## Crystals that contain niobium: formation energy and volume per atom

For 13 crystals that contain niobium, we calculated formation energy and volume per atom with PBEsol, using VASP. The results are given in the following table. The mean atomic mass listed in the table is not a calculated result. It follows directly from the chemical formula.

```
crystal	structure	mean atomic mass (u)	formation energy (eV/atom)	volume per atom (Å³)
RbNbNCl	P-6m2	56.96	-0.531	17.241
NbPb2BiO6	Amm2	81.23	-1.710	16.777
Hf2TaNbSi4	Pmmm	92.90	-0.437	16.159
Ta2Nb3P5	Immm	79.55	-0.614	15.968
Ti2TaNbSi4	Pmm2	60.24	-0.495	14.834
Nb2AlC	R-3m	56.20	-0.491	14.555
Ta2Nb4C3	Cm	85.51	-0.593	13.743
NbSi6Ge2C5	R3m	33.34	0.122	13.245
Ti5NbAl2C4	P3m1	36.19	-0.814	12.549
NbCo4Ir2W	Amm2	112.11	-0.281	12.538
Ti2NbCo8W	Pmm2	70.33	-0.220	11.800
HfTa3NbC5	Cm	87.43	-0.226	11.634
NbV3O8	C2/m	31.14	-2.538	10.210
```

For these crystals, knowing the formation energy says little about the volume per atom. Of all entries, NbV3O8 shows the smallest volume per atom, 10.210 Å³, and RbNbNCl the largest, 17.241 Å³.